Computed elastic constant C12, Debye temperature and longitudinal speed of sound of crystals of space group P-43m

All values in this table were calculated with PET-OMat-S, using UPET. It covers the elastic constant C12, Debye temperature and longitudinal speed of sound of 8 crystals of space group P-43m.

```
crystal    C12 (GPa)  elastic Debye temperature (K)  longitudinal speed of sound (km/s)
Si3SnC4       107.87                          837.7                                9.26
Sc3GaN4       122.30                          501.8                                7.38
Mo3SiC4       194.51                          392.1                                6.72
Na3CaYS4       29.04                          282.0                                5.12
Sn3As4         22.72                          244.8                                3.74
Na3CaYSe4      27.14                          188.7                                3.92
Cd4TeSe3       35.32                          176.2                                3.37
Na3CaYTe4      22.06                          134.5                                3.20
```

Of all entries, Mo3SiC4 had the highest elastic constant C12 (194.51 GPa) and Na3CaYTe4 the lowest (22.06 GPa). As a rule, where the elastic constant C12 was higher, the longitudinal speed of sound was higher too. Mo3SiC4 and Si3SnC4 went against this trend. Mo3SiC4 had the higher elastic constant C12 of the two (194.51 GPa against 107.87 GPa), yet its longitudinal speed of sound was lower: 6.72 km/s against 9.26 km/s. Comparing Cd4TeSe3 with Na3CaYSe4 gave one more exception. For Cd4TeSe3, the elastic constant C12 was higher (35.32 GPa as opposed to 27.14 GPa), whereas the longitudinal speed of sound was lower (3.37 km/s as opposed to 3.92 km/s). Of the entries, 3 contain calcium. Their mean elastic constant C12 was 26.08 GPa, against 96.54 GPa for the others. For Na3CaYS4 29.04 GPa, Na3CaYSe4 27.14 GPa, Na3CaYTe4 22.06 GPa, with one element moving down its group, each step gave a lower elastic constant C12.